This table holds 8 crystals of space group Pmm2 that contain antimony. Its columns give the formation energy, Debye temperature, bulk modulus and estimated Vickers hardness. All values came from PET-OMat-S calculations in UPET 0.3.1.

\begin{tabular}{lrrrr}
\hline
crystal & formation energy (eV/atom) & elastic Debye temperature (K) & bulk modulus (GPa) & estimated Vickers hardness (GPa) \\
\hline
Al4SbAs2P & -0.3993 & 375.71 & 64.75 & 5.7 \\
Al4SbAs3 & -0.3792 & 352.05 & 62.00 & 5.5 \\
Al6Sb3As2P & -0.3015 & 331.71 & 57.90 & 5.0 \\
Ga4SbAs2P & -0.2816 & 310.76 & 57.36 & 5.6 \\
Ga2InBSb4 & 0.1288 & 239.93 & 49.55 & 4.1 \\
Al4In4Sb5As3 & -0.1824 & 243.55 & 47.13 & 3.8 \\
In4SbAs2P & -0.1875 & 231.54 & 46.45 & 3.7 \\
AlGaIn2Sb4 & -0.1148 & 213.18 & 40.93 & 3.3 \\
\hline
\end{tabular}

The Debye temperature ranged from 213.18 K for AlGaIn2Sb4 to 375.71 K for Al4SbAs2P. A higher bulk modulus generally went with a higher Debye temperature. This was a tendency, not a strict rule. Compare Ga2InBSb4 with Al4In4Sb5As3. The bulk modulus of Ga2InBSb4 was 49.55 GPa, that of Al4In4Sb5As3 was 47.13 GPa. The Debye temperature came to 239.93 K and 243.55 K. So the Debye temperature of Ga2InBSb4 was lower, against the tendency. Among the crystals that contain indium, 4 in all, the Debye temperature averaged 232.05 K. The remaining crystals averaged 342.56 K. In Al4SbAs2P 375.71 K, Ga4SbAs2P 310.76 K, In4SbAs2P 231.54 K, one element moved down its group. The Debye temperature fell without a break.